Computed energy above the bulk, electron affinity, effective hole mass and effective electron mass of sheets that contain oxygen

The table lists the energy above the bulk, electron affinity, effective hole mass and effective electron mass of 10 sheets that contain oxygen, calculated with rev-vdW-DF2 in Quantum ESPRESSO 7.5.

```
crystal           form  energy above the bulk (J/m²)  electron affinity (eV)  hole mass (mₑ)  electron mass (mₑ)
GeSiO3    single layer                          0.24                    1.83           1.695                1.25
PbC2O4        2 layers                          0.56                    2.98           1.895                4.37
LiSbO2        2 layers                          0.21                    3.52           0.729                0.36
V2Sn3O8       2 layers                          0.34                    3.67           1.327                2.62
Tl4O3         2 layers                          0.32                    3.77           0.745                0.34
TiGeO3        2 layers                          0.21                    4.06           0.751                2.27
As3H5O10  single layer                          0.55                    4.59           4.006                0.71
BiIO          2 layers                          0.28                    4.99           0.503                0.18
Hg2MoO4       2 layers                          0.54                    5.10           0.898                0.47
MoBr2O2   single layer                          0.19                    5.90           1.142                0.65
```

Of all entries, PbC2O4 reaches the largest effective electron mass (4.37 mₑ), while BiIO stays at the smallest (0.18 mₑ). In most pairs of crystals, the one with the larger effective hole mass also has the larger effective electron mass. Compare As3H5O10 with V2Sn3O8: As3H5O10 has the larger effective hole mass (4.006 mₑ versus 1.327 mₑ) but the smaller effective electron mass (0.71 mₑ versus 2.62 mₑ). Nearly equal effective hole masses, 0.745 mₑ for Tl4O3 and 0.751 mₑ for TiGeO3, come with effective electron masses that differ clearly, 0.34 mₑ and 2.27 mₑ.